For 11 crystals that contain iron, the Fermi velocity, density of states near the Fermi level and maximum atomic spin moment given here were obtained from calculations with PBE, performed in FLEUR MaX-R8.1. Structural relaxation preceded these calculations and was performed with PBEsol.

| crystal | structure | mean Fermi velocity (×10⁵ m/s) | DOS within 0.2 eV of the Fermi level (states/eV per atom) | max. spin moment of an atom (μB) |
|---|---|---|---|---|
| FeCoNi | Imm2 | 2.510 | 1.1 | 2.54 |
| FeAu | R-3m | 3.784 | 0.9 | 2.85 |
| FeCoNiPt | P2/m | 3.242 | 0.8 | 2.90 |
| Fe3Pd | Fm-3m | 2.516 | 1.0 | 2.88 |
| Fe2CoPt | I4/mmm | 3.246 | 1.0 | 2.68 |
| MnFe3 | P2/m | 2.721 | 1.0 | 2.14 |
| FePd | C2/m | 3.828 | 0.7 | 2.90 |
| MnFeCoPd | Pmmm | 3.035 | 0.8 | 3.46 |
| FeNi3 | I4/mmm | 2.455 | 1.0 | 2.77 |
| Fe2NiRu | P2/m | 2.497 | 1.3 | 2.34 |
| Fe2CoNi | Pmmm | 2.920 | 1.0 | 2.53 |

Among the crystals in the table, MnFeCoPd has the largest maximum atomic spin moment, at 3.46 μB, and MnFe3 has the smallest maximum atomic spin moment, at 2.14 μB. The maximum atomic spin moment and the density of states near the Fermi level vary largely in opposite directions: a larger maximum atomic spin moment usually coincides with a lower density of states near the Fermi level.

One deviation concerns FeCoNi and MnFe3. The maximum atomic spin moment is larger for FeCoNi, at 2.54 μB against 2.14 μB, but the density of states near the Fermi level of FeCoNi, 1.1 states/eV per atom, is higher than that of MnFe3, 1.0 states/eV per atom. With maximum atomic spin moments of 2.88 μB and 2.90 μB, Fe3Pd and FePd are nearly alike in this respect. Their densities of states near the Fermi level, however, are 1.0 states/eV per atom and 0.7 states/eV per atom respectively.